# Calculated electron affinity and effective hole mass of sheets that contain selenium

This entry collects the electron affinity and effective hole mass of 13 sheets that contain selenium. The values are results of PBE+D3(BJ) calculations performed with GPAW 26.7.0.

\begin{tabular}{lrrr}
\hline
crystal & form & electron affinity (eV) & hole mass (mₑ) \\
\hline
Sn2Se3S & 2 layers & 5.27 & 0.4 \\
WMoSe4 & 3 layers & 3.94 & 0.9 \\
ZrHfSe4 & 2 layers & 5.15 & 0.2 \\
Sn3Se4S2 & 2 layers & 5.23 & 0.4 \\
ZrHf4Se10 & 2 layers & 5.09 & 0.2 \\
Hf2SnSe3S3 & 2 layers & 5.53 & 0.2 \\
InSe & 4 layers & 4.15 & 1.0 \\
Sb2Te2Se & 2 layers & 4.32 & 0.2 \\
Bi2Sb2Te5Se & single layer & 4.39 & 0.2 \\
Zr2Hf2Se3S5 & 2 layers & 5.27 & 0.2 \\
SnSe2 & 5 layers & 5.29 & 1.1 \\
HgSnSe2 & 4 layers & 4.87 & 0.7 \\
In4Se3S & 2 layers & 4.63 & 1.9 \\
\hline
\end{tabular}

The values of electron affinity lie between 3.94 eV, found for WMoSe4, and 5.53 eV, found for Hf2SnSe3S3. The effective hole mass and the electron affinity do not appear to be related in any systematic way here. A mean electron affinity of 5.24 eV is found for the 5 crystals that contain tin, and one of 4.62 eV for all other crystals in the table.